The table lists the mean nearest-neighbour distance, formation energy, Young's modulus and Debye temperature of 19 crystals that contain tantalum. All values were calculated with PBE in the unnamed code.

| crystal | structure | mean nearest-neighbour distance (Å) | formation energy (eV/atom) | Young's modulus (GPa) | elastic Debye temperature (K) |
|---|---|---|---|---|---|
| TaAgO3 | Cmcm | 1.9704 | −1.92 | 34.80 | 181.33 |
| ZrTa2 | Fmmm | 2.8384 | 0.11 | 113.11 | 223.69 |
| Ta3Mo | Fm-3m | 2.8345 | −0.06 | 174.61 | 265.72 |
| HfTaN | P4/nmm | 2.2151 | −0.71 | 208.82 | 321.57 |
| Ta4Si3C | Pm-3m | 2.5003 | 0.10 | 230.60 | 380.62 |
| TaIrO4 | Cmmm | 2.0154 | −1.77 | 196.59 | 388.59 |
| TaMo3 | Fm-3m | 2.7663 | −0.11 | 281.05 | 393.70 |
| Ta2AsP | Pc | 2.5613 | −0.73 | 278.72 | 399.93 |
| TaNbP2 | Pc | 2.5356 | −1.00 | 296.96 | 484.25 |
| TaNbN2 | P4/mmm | 2.2083 | −0.90 | 323.38 | 488.56 |
| Ta4SiC3 | Pm-3m | 2.3304 | −0.13 | 391.65 | 494.30 |
| Li2TaNbO6 | R3 | 1.9586 | −2.64 | 168.50 | 506.18 |
| TaNb3P4 | C2 | 2.5384 | −1.02 | 291.14 | 514.60 |
| Na2TaNbO6 | P4/m | 2.1040 | −2.57 | 253.53 | 619.80 |
| TiTaN2 | P-3m1 | 2.1827 | −1.17 | 484.95 | 664.88 |
| TaNbN2 | Pc | 2.2204 | −1.11 | 581.97 | 680.93 |
| TaNb5N6 | P-62m | 2.2303 | −1.14 | 533.83 | 722.66 |
| TaNb3N4 | Pmm2 | 2.2253 | −1.11 | 569.84 | 729.03 |
| Ta2VB6 | R-3m | 1.9640 | −0.67 | 515.34 | 735.94 |

TaNbN2 (Pc) has the highest Young's modulus in the table, at 581.97 GPa. TaAgO3 has the lowest, at 34.80 GPa. Crystals with a higher Young's modulus mostly have a higher Debye temperature as well. Compare TaMo3 with Li2TaNbO6. The Young's modulus is higher for TaMo3 (281.05 GPa against 168.50 GPa). The Debye temperature is lower for TaMo3 (393.70 K against 506.18 K). This runs against the tendency. Consider the 6 crystals that contain nitrogen. Their Young's modulus has a mean of 450.47 GPa. The other crystals have a mean Young's modulus of 248.20 GPa.